# Calculated density of states at the Fermi level and volume per atom for crystals with the rock-salt structure

The table below lists density of states at the Fermi level and volume per atom for 6 crystals with the rock-salt structure, calculated with LDA in the unnamed plane-wave code.

| crystal | DOS at the Fermi level (states/eV per atom) | volume per atom (Å³) |
|---|---|---|
| VH | 0.8 | 7.239 |
| VN | 0.8 | 8.254 |
| VO | 1.1 | 8.517 |
| VC | 0.5 | 8.537 |
| VB | 0.3 | 9.319 |
| VSi | 1.0 | 13.746 |

Of all entries, VSi shows the largest volume per atom (13.746 Å³) and VH the smallest (7.239 Å³). Volume per atom and density of states at the Fermi level do not appear to be connected in any clear way here.

LDA usually gives volumes slightly smaller than measured, and so densities that are slightly too high.